For 16 crystals of space group R3m, the effective electron mass, effective hole mass, density and volume per atom were calculated with PBE using CP2K, and the results are collected in the table below.

| crystal | electron mass (mₑ) | hole mass (mₑ) | density (g/cm³) | volume per atom (Å³) |
|---|---|---|---|---|
| Al5BiSb4 | 0.053 | 0.128 | 4.5 | 30.9 |
| Ga4InP5 | 0.079 | 0.217 | 4.1 | 22.1 |
| Al4In3As3P4 | 0.087 | 0.201 | 3.9 | 24.4 |
| SnC | 0.117 | 0.254 | 6.4 | 17.0 |
| Zn3Cd2S5 | 0.141 | 0.399 | 4.3 | 22.6 |
| MgZn3SeS3 | 0.157 | 0.402 | 3.7 | 21.9 |
| MgZnO2 | 0.231 | 0.752 | 4.1 | 12.5 |
| ScAl2Ga2N5 | 0.231 | 0.696 | 4.3 | 11.9 |
| Si3Pb2C5 | 0.305 | 0.437 | 6.9 | 13.5 |
| AlBSbAs | 0.331 | 0.207 | 4.6 | 21.3 |
| YZnGaO4 | 0.335 | 1.677 | 5.3 | 12.8 |
| Sc2AlIn2N5 | 0.383 | 0.572 | 6.0 | 11.6 |
| AlB3P2N2 | 0.408 | 0.409 | 3.1 | 10.1 |
| TiSnPb2O6 | 0.434 | 0.769 | 8.2 | 13.7 |
| BaTiS3 | 0.627 | 0.529 | 4.1 | 23.0 |
| CdPbS2 | 0.712 | 0.910 | 5.1 | 31.1 |

The effective electron mass ranges from 0.053 mₑ for Al5BiSb4 to 0.712 mₑ for CdPbS2. The effective electron mass and the effective hole mass broadly move together. A crystal with a larger effective electron mass will usually have a larger effective hole mass, though not always. Compare AlB3P2N2 with MgZnO2: AlB3P2N2 has the larger effective electron mass (0.408 mₑ against 0.231 mₑ) but the smaller effective hole mass (0.409 mₑ against 0.752 mₑ). The same is true of AlBSbAs and MgZn3SeS3. With an effective electron mass of 0.331 mₑ, AlBSbAs sits above MgZn3SeS3 at 0.157 mₑ, yet the effective hole mass of AlBSbAs (0.207 mₑ) is smaller than that of MgZn3SeS3 (0.402 mₑ). For the 3 crystals that contain lead, the mean effective electron mass comes to 0.484 mₑ. For all other crystals it is 0.245 mₑ.